**Data for crystals that contain vanadium: band gaps**

The following table contains calculated values of the band gaps for 12 crystals that contain vanadium. The calculations were carried out in VASP with PBE0. The geometries were taken from an earlier relaxation with PBEsol. Unlike the other columns, the mean atomic mass was not calculated but derived from the formula.

| crystal | band gap (eV) | mean atomic mass (u) |
|---|---|---|
| VCu3S4 (P-43m) | 2.8 | 46 |
| VInO4 (C2/m) | 5.2 | 38 |
| VInO4 (I4_1/amd) | 4.9 | 38 |
| Ta2NbVO10 (Pm) | 3.6 | 48 |
| V2ZnO6 (C2) | 4.9 | 29 |
| VZn2AsO7 (Cm) | 4.9 | 34 |
| Sr2VInO6 (Fm-3m) | 3.8 | 44 |
| LuVO4 (I4_1/amd) | 5.2 | 48 |
| VGaO4 (P-42_1m) | 2.7 | 31 |
| YVO4 (I4_1/a) | 5.1 | 34 |
| VInO4 (I4_1/a) | 3.9 | 38 |
| VSbO5 (Pm) | 2.4 | 36 |

Within this table, the mean atomic mass gives no clear indication of the band gap.